## Distance to the site's neighbours and change in volume per atom of point defects in crystals that contain phosphorus: calculated values

I calculated the distance to the site's neighbours and change in volume per atom of 9 point defects in crystals that contain phosphorus with PBEsol, using VASP, and the values are collected below.

| crystal | crystal structure | defect | mean distance to neighbours (Å) | change in volume (%) |
|---|---|---|---|---|
| Ga2SbP | R3m | 12.5% Cd | 2.62 | 1.376 |
| Nb2AsP | Imm2 | 20% Si | 2.58 | 0.642 |
| Ga5InSb5P | Pmm2 | 20% Si | 2.48 | -1.552 |
| PdP2 | Pa-3 | 25% Ag | 2.48 | 3.155 |
| RuP2 | Pnnm | 25% Ge | 2.46 | 4.608 |
| Li2FeP2S6 | P312 | 16.7% Te | 2.42 | 8.358 |
| Al4PN3 | P3m1 | Ge-doped, cell of 32 atoms | 2.38 | -0.130 |
| BaPCl | Cc | 25% S, −3% biaxial strain in the (001) plane | 2.10 | 0.420 |
| Ca3P2O8 | R-3m | 25% Si | 1.63 | 1.488 |

Knowing the change in volume per atom of a crystal here says little about its distance to the site's neighbours. At the top of the range in distance to the site's neighbours is Ga2SbP with 12.5% Cd with 2.62 Å, at the bottom Ca3P2O8 with 25% Si with 1.63 Å.